# Fermi velocity, density and volume per atom of crystals of space group R3m that contain silicon

This table covers Fermi velocity, density and volume per atom for 7 crystals of space group R3m that contain silicon. The numbers come from calculations. They were run in GPAW 26.7.0 with PBEsol. The mean atomic mass is known from the formula alone. The calculations do not produce it.

```json
[
  {"crystal": "ZrVSiC", "mean Fermi velocity (×10⁵ m/s)": 2.9, "density (g/cm³)": 5.585, "volume per atom (Å³)": 13.55, "mean atomic mass (u)": 45.57},
  {"crystal": "CdSiAs2", "mean Fermi velocity (×10⁵ m/s)": 3.9, "density (g/cm³)": 4.925, "volume per atom (Å³)": 24.47, "mean atomic mass (u)": 72.58},
  {"crystal": "HfWSiC", "mean Fermi velocity (×10⁵ m/s)": 3.9, "density (g/cm³)": 11.901, "volume per atom (Å³)": 14.04, "mean atomic mass (u)": 100.61},
  {"crystal": "HfTaSiC", "mean Fermi velocity (×10⁵ m/s)": 4.5, "density (g/cm³)": 11.438, "volume per atom (Å³)": 14.50, "mean atomic mass (u)": 99.88},
  {"crystal": "NbInSi2", "mean Fermi velocity (×10⁵ m/s)": 4.6, "density (g/cm³)": 5.913, "volume per atom (Å³)": 18.53, "mean atomic mass (u)": 65.97},
  {"crystal": "VSi2B", "mean Fermi velocity (×10⁵ m/s)": 4.7, "density (g/cm³)": 3.999, "volume per atom (Å³)": 12.24, "mean atomic mass (u)": 29.48},
  {"crystal": "SiPbSb2", "mean Fermi velocity (×10⁵ m/s)": 6.4, "density (g/cm³)": 6.273, "volume per atom (Å³)": 31.68, "mean atomic mass (u)": 119.70}
]
```

The top value of the density belongs to HfWSiC: 11.901 g/cm³. The bottom value belongs to VSi2B: 3.999 g/cm³. There is a trend here. Where the density is higher, the mean atomic mass is mostly higher as well. An exception is ZrVSiC compared with CdSiAs2. Its density is higher: 5.585 g/cm³ versus 4.925 g/cm³. Its mean atomic mass is lower: 45.57 u versus 72.58 u. Density depends on two things: mean atomic mass and volume per atom. CdSiAs2 wins on mass, since its atoms are heavier. It loses on volume, at 24.47 Å³ against 13.55 Å³ for ZrVSiC. The volume wins, so CdSiAs2 is less dense. Averages help here. The 3 crystals that contain carbon reach a mean density of 9.641 g/cm³. The rest give a mean of 5.277 g/cm³.

Not all of these crystals may be possible to make. Calculations of this kind cannot tell. Some are known only on paper.